## Density, lattice parameter a and band gap of crystals of space group P3m1 that contain phosphorus: calculated values

Calculations with PBE+D3 in GPAW 26.7.0 gave the density, lattice parameter a and band gap of 16 crystals of space group P3m1 that contain phosphorus, which the table reports. The column of mean atomic mass is derived from the formula alone. Band gaps calculated with PBE+D3 are usually smaller than measured ones.

```
crystal	density (g/cm³)	a (Å)	mean atomic mass (u)	band gap (eV)
In4PN3	6.177	3.6768	66.5	0.00
Ga4PN3	5.256	3.3773	44.0	0.00
In3SbP2	5.088	4.3259	88.0	0.00
Ga3SbP2	4.617	4.0495	65.5	0.00
Ga2AsP	4.595	3.9591	61.3	0.78
Ga6AsP5	4.205	3.9089	54.0	1.00
AlGaInP3	3.769	3.9682	50.7	0.81
AlGaPN	3.709	3.5413	35.4	0.00
MgZnPI	3.672	4.2692	61.9	0.82
AlGa2P3	3.447	3.8916	43.2	1.65
Al2InP3	3.260	3.9727	43.6	1.30
GaAlP2	3.171	3.8770	39.7	1.58
Al3SbP2	3.143	4.0326	44.1	0.32
Al3AsPN	3.138	3.6644	33.5	0.00
Al2AsP	3.037	3.9439	40.0	1.60
Al4PN3	2.984	3.2758	22.6	0.00
```

In most cases, a higher mean atomic mass goes with a larger lattice parameter a. The tendency does not hold for In4PN3 compared with Al2InP3. Although the mean atomic mass of In4PN3 is higher, at 66.5 u against 43.6 u, its lattice parameter a of 3.6768 Å is smaller than the 3.9727 Å of Al2InP3. In the series Al4PN3 3.2758 Å, Ga4PN3 3.3773 Å, In4PN3 3.6768 Å, one element moves down a group of the periodic table, and the lattice parameter a rises at every step. The lattice parameter a is largest for In3SbP2, at 4.3259 Å, and smallest for Al4PN3, at 3.2758 Å. The mean lattice parameter a is 3.5071 Å among the 5 crystals that contain nitrogen and 4.0181 Å among the others.